The table brings together 6 crystals with the fluorite structure that contain oxygen and their Fermi velocity, lattice parameter a, density of states near the Fermi level and density, every figure the result of a calculation with PBEsol, run in VASP 6.6.1.

| crystal | mean Fermi velocity (×10⁵ m/s) | a (Å) | DOS within 0.2 eV of the Fermi level (states/eV per atom) | density (g/cm³) |
|---|---|---|---|---|
| BaO2 | 1.265 | 6.0651 | 2.828 | 5.041 |
| TcO2 | 1.819 | 4.7999 | 1.254 | 7.803 |
| VO2 | 1.484 | 4.6969 | 0.654 | 5.317 |
| CO2 | 4.126 | 4.4254 | 0.632 | 3.373 |
| RhO2 | 4.607 | 4.8464 | 0.463 | 7.872 |
| IrO2 | 4.670 | 4.9042 | 0.458 | 12.626 |

A higher Fermi velocity tends to go with a higher density in this table. The comparison of CO2 with VO2 goes against the trend. With 4.126 ×10⁵ m/s to 1.484 ×10⁵ m/s, CO2 has the higher Fermi velocity, but with 3.373 g/cm³ to 5.317 g/cm³, its density is the lower of the two. For density, IrO2 sits at the upper end of the table with 12.626 g/cm³ and CO2 at the lower end with 3.373 g/cm³. A similar Fermi velocity need not mean a similar density. RhO2 and IrO2 are all but level on Fermi velocity, at 4.607 ×10⁵ m/s and 4.670 ×10⁵ m/s, but their density comes to 7.872 g/cm³ and 12.626 g/cm³ respectively.